## Distance to the site's neighbours and density of states near the Fermi level of point defects in crystals that contain tantalum

Below are PBEsol values of distance to the site's neighbours and density of states near the Fermi level for 10 point defects in crystals that contain tantalum, obtained with the unnamed code.

| crystal | crystal structure | defect | mean distance to neighbours (Å) | DOS within 0.4 eV of the Fermi level (states/eV per atom) |
|---|---|---|---|---|
| TaCo2 | cubic Laves | W-doped, cell of 24 atoms | 2.7627 | 1.425 |
| Ta3Au | Pm-3n | V-doped, cell of 32 atoms | 2.9785 | 1.100 |
| TaCo3 | Cu3Au type | Ni-doped, cell of 32 atoms | 2.5449 | 1.054 |
| TiTaW2 | P2/m | 6.25% Bi | 3.0194 | 0.984 |
| TaIrSi | Pnma | Au-doped, cell of 24 atoms | 2.4827 | 0.366 |
| TiTaC2 | Pmmn | V-doped, cell of 32 atoms | 2.1616 | 0.310 |
| Ta2W3Si8Ge2 | Fmm2 | 25% Ga | 2.6674 | 0.261 |
| BaSrTa2O6 | P4/mmm | Cl-doped, cell of 40 atoms | 2.3295 | 0.252 |
| Hf3TaC4 | P4/mmm | Mo-doped, cell of 32 atoms | 2.2642 | 0.241 |
| Ta2NbN3 | P-62c | Hf-doped, cell of 36 atoms | 2.1961 | 0.098 |

The density of states near the Fermi level ranges from 0.098 states/eV per atom for Hf-doped Ta2NbN3 to 1.425 states/eV per atom for W-doped TaCo2. A larger distance to the site's neighbours tends to go with a higher density of states near the Fermi level. Counter to this, the density of states near the Fermi level of TiTaW2 with 6.25% Bi (0.984 states/eV per atom) is lower than that of W-doped TaCo2 (1.425 states/eV per atom), although TiTaW2 with 6.25% Bi has the larger distance to the site's neighbours (3.0194 Å against 2.7627 Å).